## Mean nearest-neighbour distance and surface energy of films with (10-10) faces

Here we have 10 films with (10-10) faces, and for each one the table lists the mean nearest-neighbour distance and surface energy, which we calculated with MEAM in LAMMPS.

| crystal | crystal structure | film | mean nearest-neighbour distance (Å) | surface energy (J/m²) |
|---|---|---|---|---|
| FePt(10-10) | R-3m | 3.9 Å | 2.55 | 2.4 |
| CoPt(10-10) | R-3m | 5.5 Å | 2.53 | 2.4 |
| Zr(10-10) | hcp | 16.5 Å | 3.15 | 2.2 |
| Co(10-10) | hcp | 8.6 Å | 2.46 | 2.1 |
| Ni(10-10) | hcp | 8.5 Å | 2.45 | 1.7 |
| CuPt(10-10) | R-3m | 3.9 Å | 2.53 | 1.6 |
| AlN(10-10) | wurtzite | 16.3 Å | 1.89 | 1.6 |
| NiCu(10-10) | R-3m | 5.8 Å | 2.47 | 1.6 |
| CaMg2(10-10) | P6_3/mmc | 16.2 Å | 3.20 | 0.7 |
| Pb(10-10) | hcp | 17.9 Å | 3.36 | 0.4 |

Knowing the mean nearest-neighbour distance of a crystal in this table doesn't really tell you much about its surface energy. The 3 crystals that contain platinum have a mean surface energy of 2.1 J/m², and the rest have one of 1.5 J/m².